## Computed values for crystals of four elements: shear modulus, formation energy and minimum optical phonon frequency

The table lists the shear modulus, formation energy and minimum optical phonon frequency of 16 crystals of four elements, calculated with PET-OMat-S in UPET.

```json
[
  {"crystal": "TaVMoP3 (P3m1)", "shear modulus (GPa)": 122.4, "formation energy (eV/atom)": -0.785, "min. optical phonon at Γ (cm⁻¹)": 138.29},
  {"crystal": "ZrHfTiN3 (Imm2)", "shear modulus (GPa)": 133.6, "formation energy (eV/atom)": -1.778, "min. optical phonon at Γ (cm⁻¹)": 137.06},
  {"crystal": "Zr3Ru2WSi3 (Amm2)", "shear modulus (GPa)": 90.2, "formation energy (eV/atom)": -0.810, "min. optical phonon at Γ (cm⁻¹)": 125.87},
  {"crystal": "Mn2Cu2SbAs (P4mm)", "shear modulus (GPa)": 48.1, "formation energy (eV/atom)": -0.044, "min. optical phonon at Γ (cm⁻¹)": 93.40},
  {"crystal": "YSc2Al2N5 (R-3m)", "shear modulus (GPa)": 117.8, "formation energy (eV/atom)": -1.514, "min. optical phonon at Γ (cm⁻¹)": 91.55},
  {"crystal": "Co2Pt2Si3Ge (Pm)", "shear modulus (GPa)": 73.9, "formation energy (eV/atom)": -0.540, "min. optical phonon at Γ (cm⁻¹)": 84.90},
  {"crystal": "NiCu2PtSi4 (Pm)", "shear modulus (GPa)": 45.7, "formation energy (eV/atom)": -0.225, "min. optical phonon at Γ (cm⁻¹)": 84.35},
  {"crystal": "Al6CuIrMo (I4mm)", "shear modulus (GPa)": 29.9, "formation energy (eV/atom)": -0.173, "min. optical phonon at Γ (cm⁻¹)": 81.08},
  {"crystal": "HfTi3Si4Ge4 (C2)", "shear modulus (GPa)": 86.3, "formation energy (eV/atom)": -0.453, "min. optical phonon at Γ (cm⁻¹)": 80.08},
  {"crystal": "Cr3Al2WC2 (P3m1)", "shear modulus (GPa)": 110.4, "formation energy (eV/atom)": -0.162, "min. optical phonon at Γ (cm⁻¹)": 76.05},
  {"crystal": "RbTiPBr2 (P-6m2)", "shear modulus (GPa)": 9.9, "formation energy (eV/atom)": -1.080, "min. optical phonon at Γ (cm⁻¹)": 65.77},
  {"crystal": "MgTiIn2S6 (R3)", "shear modulus (GPa)": 24.8, "formation energy (eV/atom)": -0.878, "min. optical phonon at Γ (cm⁻¹)": 64.31},
  {"crystal": "GaInSbN (Pmm2)", "shear modulus (GPa)": 17.0, "formation energy (eV/atom)": 0.103, "min. optical phonon at Γ (cm⁻¹)": 58.45},
  {"crystal": "Al3BiSbAs (P3m1)", "shear modulus (GPa)": 28.3, "formation energy (eV/atom)": -0.126, "min. optical phonon at Γ (cm⁻¹)": 38.73},
  {"crystal": "Cd2Hg2Te3Se (P3m1)", "shear modulus (GPa)": 13.0, "formation energy (eV/atom)": -0.308, "min. optical phonon at Γ (cm⁻¹)": 20.20},
  {"crystal": "AlAgTeS (I2_12_12_1)", "shear modulus (GPa)": 15.6, "formation energy (eV/atom)": -0.533, "min. optical phonon at Γ (cm⁻¹)": 18.51}
]
```

With 133.6 GPa, the shear modulus of ZrHfTiN3 is the highest in the table. The shear modulus of RbTiPBr2, 9.9 GPa, is the lowest. As a tendency, a higher shear modulus goes with a higher minimum optical phonon frequency. A few crystals may depart from it. Not every pair follows the tendency. Cr3Al2WC2 has the higher shear modulus (110.4 GPa, compared with 48.1 GPa for Mn2Cu2SbAs), yet its minimum optical phonon frequency is lower (76.05 cm⁻¹, compared with 93.40 cm⁻¹).